Quantum ESPRESSO 7.5 calculations with LDA gave the minimum direct gaps of the 8 crystals of three elements set out in the table. These runs used structures relaxed previously with r2SCAN+D3(BJ). Mean atomic masses are worked out from the formulae alone and are not part of the computed results.

| crystal | structure | mean atomic mass (u) | minimum direct gap (eV) |
|---|---|---|---|
| Ga2SeS | P3m1 | 62.62 | 0.997 |
| ZnGa2S4 | I-4 | 47.58 | 2.232 |
| B2AsN | C2 | 27.64 | 1.369 |
| Zn2SO4 | P2/c | 32.40 | 3.207 |
| ZnSn7O8 | Pmm2 | 64.02 | 1.375 |
| In2SeS | Cm | 85.17 | 1.298 |
| GaInSe2 | P3m1 | 85.62 | 0.309 |
| Ga8Te3Se5 | P3m1 | 83.46 | 0.287 |

Of the crystals listed, Zn2SO4 has the largest minimum direct gap, at 3.207 eV, whilst Ga8Te3Se5 has the smallest, at 0.287 eV. Where the mean atomic mass is higher, the minimum direct gap is mostly smaller, though not in every case. ZnGa2S4 goes against this: its mean atomic mass is higher than that of B2AsN (47.58 u against 27.64 u), yet its minimum direct gap is larger (2.232 eV against 1.369 eV). Splitting the table, the 3 crystals that contain zinc average 2.271 eV in minimum direct gap, and the rest average 0.852 eV.